Point defects in crystals that contain sulfur: gap between filled and empty levels and maximum atomic spin moment

Here are 9 point defects in crystals that contain sulfur with their gap between filled and empty levels and maximum atomic spin moment. These values come from r2SCAN calculations run in VASP 6.6.1. Before these calculations, the structures had been relaxed with a different method, PBEsol.

```
crystal      crystal structure                                      defect  gap between filled and empty levels (eV)  max. spin moment of an atom (μB)
Na2SO4                    Cmcm  Na vacancy (4-fold site), cell of 27 atoms                                      0.00                              0.09
Sn3Se5S                      –           Sb-doped, sheet, cell of 27 atoms                                      0.00                              0.18
BaLa2MnS5               I4/mcm                  Lu-doped, cell of 36 atoms                                      0.93                              4.13
LiHS                    Pmc2_1                                    12.5% Mn                                      0.65                              3.89
Ga2TeS2                 I4_1md                                      25% Zn                                      0.00                              0.32
Ga2AgSbS5                    –           Ru-doped, sheet, cell of 36 atoms                                      0.00                              0.12
PbSO3                   P2_1/m                  Ga-doped, cell of 30 atoms                                      1.36                              0.45
Zn2Cd3Se2S3                 Cm                  Sb-doped, cell of 30 atoms                                      0.15                              0.24
Al2CdS4                    I-4                  In-doped, cell of 35 atoms                                      0.11                              0.29
```

On the whole, gap between filled and empty levels and maximum atomic spin moment rise together here. Where the gap between filled and empty levels is larger, the maximum atomic spin moment is usually larger as well. Sb-doped Zn2Cd3Se2S3 and Ga2TeS2 with 25% Zn go against the trend. The gap between filled and empty levels is larger for Sb-doped Zn2Cd3Se2S3 (0.15 eV versus 0.00 eV), but the maximum atomic spin moment of Sb-doped Zn2Cd3Se2S3 (0.24 μB) is smaller than that of Ga2TeS2 with 25% Zn (0.32 μB).